Below you'll find surface energy and mean nearest-neighbour distance of 12 films that contain carbon, as calculated with MACE-MPA-0+D3(BJ) in MACE.

| crystal | crystal structure | film | surface energy (J/m²) | mean nearest-neighbour distance (Å) |
|---|---|---|---|---|
| CsCSN(100) | Pnma | 11.9 Å | 0.262 | 1.777 |
| KLaC2O6(010) | Cm | 5.2 Å | 0.588 | 1.536 |
| Al2TeC(11-20) | R3m | 5.4 Å | 0.864 | 2.093 |
| SrMg2CO(11-20) | P3m1 | 3.7 Å | 1.022 | 2.130 |
| HfSiC2(11-20) | R3m | 9.9 Å | 1.161 | 1.934 |
| Al2CS(11-20) | P3m1 | 3.5 Å | 1.214 | 1.987 |
| SiSnC2(10-10) | P6_3mc | 14.5 Å | 1.292 | 1.941 |
| SiGe2Sn3C6(010) | Cm | 15.3 Å | 1.485 | 1.974 |
| Al2CO(11-20) | P-6m2 | 3.5 Å | 1.627 | 1.919 |
| HfTiSi2C4(11-20) | P3m1 | 6.5 Å | 1.707 | 1.873 |
| HfC(11-20) | P6_3mc | 5.7 Å | 2.383 | 2.133 |
| TiSiC2(11-20) | P3m1 | 4.9 Å | 2.488 | 1.848 |

TiSiC2(11-20) has the highest surface energy here (2.488 J/m²), and CsCSN(100) the lowest (0.262 J/m²). There's no obvious connection between surface energy and mean nearest-neighbour distance in these numbers.